This log entry collects the effective hole mass and minimum direct gap of 9 crystals of three elements, calculated at the MN15-L level in VASP. For the structures, a prior r2SCAN relaxation was used. For reference, the mean atomic mass is read off the formula rather than calculated.

```
crystal                    hole mass (mₑ)  minimum direct gap (eV)  mean atomic mass (u)
MgHgTe2 (P3m1)                      0.163                      0.6                 120.0
In3AsP2 (I-4m2)                     0.155                      0.9                  80.2
Al4SbAs3 (Amm2)                     0.289                      1.2                  56.8
BaPtS3 (P6_3/mmc)                   1.170                      1.4                  85.7
Al4GaSb5 (I-4)                      0.212                      1.9                  78.6
PbTiO3 (cubic perovskite)           0.440                      2.2                  60.6
Al4GaAs5 (I-4)                      0.289                      2.3                  55.2
Mg2PbS3 (P-3m1)                     0.468                      2.7                  58.7
ScAlO3 (R-3c)                       0.910                      5.2                  24.0
```

The largest effective hole mass in the table belongs to BaPtS3 (1.170 mₑ), the smallest effective hole mass to In3AsP2 (0.155 mₑ). There is a general tendency for a larger minimum direct gap to come with a larger effective hole mass. Not every pair follows the tendency. The minimum direct gap of Al4GaAs5 is larger than that of BaPtS3 (2.3 eV versus 1.4 eV), while its effective hole mass of 0.289 mₑ is smaller than the 1.170 mₑ of BaPtS3.